Density and mean nearest-neighbour distance computed for a set of crystals of space group P4/mmm

For 11 crystals of space group P4/mmm, the density and mean nearest-neighbour distance were calculated with LDA in VASP and are given in the table. The mean atomic mass follows from the chemical formula alone.

```
crystal,density (g/cm³),mean atomic mass (u),mean nearest-neighbour distance (Å)
GaCuS2,5.5,49.35,2.4363
Y2SeS,5.6,72.21,2.7695
Cd4Se3S,7.1,89.83,2.7228
NiIrSi4,7.2,60.54,2.3587
ZrNbC2,7.4,52.04,2.2582
CuPbO2,9.6,75.69,2.1029
NbVCo6,9.7,62.18,2.4302
CoPd6Si,11.2,90.69,2.6592
ZnIn2AgPt4,15.7,147.90,2.7529
In2CuAgPt4,15.9,147.67,2.7462
CoAu6Si,16.8,158.60,2.7727
```

The mean nearest-neighbour distance ranges from 2.1029 Å for CuPbO2 to 2.7727 Å for CoAu6Si. In general, the mean atomic mass is higher where the mean nearest-neighbour distance is larger. An exception appears when GaCuS2 is compared with CuPbO2. With a mean nearest-neighbour distance of 2.4363 Å against 2.1029 Å, GaCuS2 has the larger mean nearest-neighbour distance, while its mean atomic mass (49.35 u) is lower than that of CuPbO2 (75.69 u). With a mean nearest-neighbour distance of 2.7695 Å, Y2SeS is close to In2CuAgPt4 at 2.7462 Å. The mean atomic mass of Y2SeS, 72.21 u, differs clearly from the 147.67 u of In2CuAgPt4.